# Computed defect formation energy and maximum shift of a host atom of point defects in crystals that contain tellurium

Computed values of the defect formation energy and maximum shift of a host atom are given for 7 point defects in crystals that contain tellurium. We used MACE-MPA-0 within MACE.

| crystal | crystal structure | defect | defect formation energy (eV) | max. shift of a host atom (Å) |
|---|---|---|---|---|
| GeBi2Te4 | – | Ge-on-Te antisite (next to 6 Bi), sheet, cell of 28 atoms | 1.626 | 0.268 |
| Ge4Te3S | Pm | Te-on-Ge antisite (site 4 of 4), cell of 32 atoms | 0.721 | 0.499 |
| Hg6TeSe5 | P3m1 | Hg vacancy (site 5 of 6), cell of 35 atoms | 1.274 | 0.275 |
| Sc2GeTe4 | I-4m2 | Sc vacancy (site 1 of 2), cell of 34 atoms | 3.182 | 0.221 |
| CdSnTeSe | R3m | Se interstitial, cell of 29 atoms | 0.983 | 2.101 |
| Bi2Sb2Te4SeS | – | Te vacancy (site 2 of 4), sheet, cell of 19 atoms | 1.377 | 0.286 |
| TiRuTe | half-Heusler | Te vacancy, cell of 23 atoms | 4.165 | 0.086 |

The Te vacancy in TiRuTe has the highest defect formation energy in the table, at 4.165 eV. The Te-on-Ge antisite in Ge4Te3S has the lowest, at 0.721 eV. A larger maximum shift of a host atom usually goes with a lower defect formation energy in this set. The Se interstitial in CdSnTeSe and the Te-on-Ge antisite in Ge4Te3S run against this trend. The Se interstitial in CdSnTeSe has the larger maximum shift of a host atom (2.101 Å against 0.499 Å). Yet its defect formation energy is higher (0.983 eV against 0.721 eV). All defects are neutral, and their energies are given for exchange of atoms with the pure elements.